Transverse speed of sound, elastic constant C12, lattice parameter c and elastic constant C13: values for crystals with the wurtzite structure

This table collects calculated transverse speed of sound, elastic constant C12, lattice parameter c and elastic constant C13 for 6 crystals with the wurtzite structure. All values come from PW91 calculations carried out in GPAW 26.7.0.

```
crystal  transverse speed of sound (km/s)  C12 (GPa)   c (Å)  C13 (GPa)
BN                                 10.546        131  4.2199      59.11
AlN                                 6.163        130  5.0240      99.85
GaN                                 4.163        130  5.2899      96.96
InN                                 2.852         95  5.7752      77.01
CdSe                                1.662         38  7.1335      31.75
CdTe                                1.556         29  7.6333      22.99
```

At one end of the range stands BN, with a transverse speed of sound of 10.546 km/s. At the other stands CdTe, with 1.556 km/s. Arranged by transverse speed of sound, the crystals appear in an order that is the complete reverse of their order by lattice parameter c. The transverse speed of sound decreases steadily along the series BN 10.546 km/s, AlN 6.163 km/s, GaN 4.163 km/s, InN 2.852 km/s, in which one element is replaced by the next below it in its group.